### Volume per atom, effective electron mass and shear modulus in crystals that contain zinc, calculated values

Values of volume per atom, effective electron mass and shear modulus for 16 crystals that contain zinc. They were calculated in the unnamed plane-wave code with PBEsol.

```
crystal      structure  volume per atom (Å³)  electron mass (mₑ)  shear modulus (GPa)
Zn5CdTe3Se3       P31m                25.998                0.08                   23
ZnIn2O4         spinel                12.685                0.18                   60
ZnBe2CdSe4          Cm                20.623                0.16                   32
TiZn2GeO6           R3                 9.843                1.57                   96
Zn5CdTe5Se        P3m1                27.948                0.09                   21
Zn6Te3Se2S        P31m                24.525                0.10                   26
MgZn4CdO6           Cm                12.429                0.15                   35
MgZn4S2O3           Cm                14.460                0.17                   36
Zn5Cd2Se7          R3m                23.922                0.08                   23
Mg2ZnCdTe4          Pm                32.137                0.13                   14
MgZn4O5          I-4m2                11.786                0.18                   41
MgZn2CdTe4          Pm                30.753                0.10                   16
Zn2Cd2Te3Se         C2                29.317                0.07                   19
MgZnAlCuTe4        I-4                28.640                0.12                   20
SrZn2O3           Immm                12.182                0.27                   57
Mg2Zn2CdTe5      I-4m2                31.266                0.11                   16
```

The volume per atom of Mg2ZnCdTe4 is 32.137 Å³, the largest here. The volume per atom of TiZn2GeO6 is 9.843 Å³, the smallest here. The shear modulus mostly runs against the volume per atom. A larger volume per atom tends to mean a lower shear modulus.

An example that breaks the trend is ZnIn2O4, whose volume per atom of 12.685 Å³ is larger than the 11.786 Å³ of MgZn4O5, but whose shear modulus of 60 GPa is higher than the 41 GPa of MgZn4O5. Mean volume per atom: 12.231 Å³ for the 6 crystals that contain oxygen, 27.513 Å³ for the rest.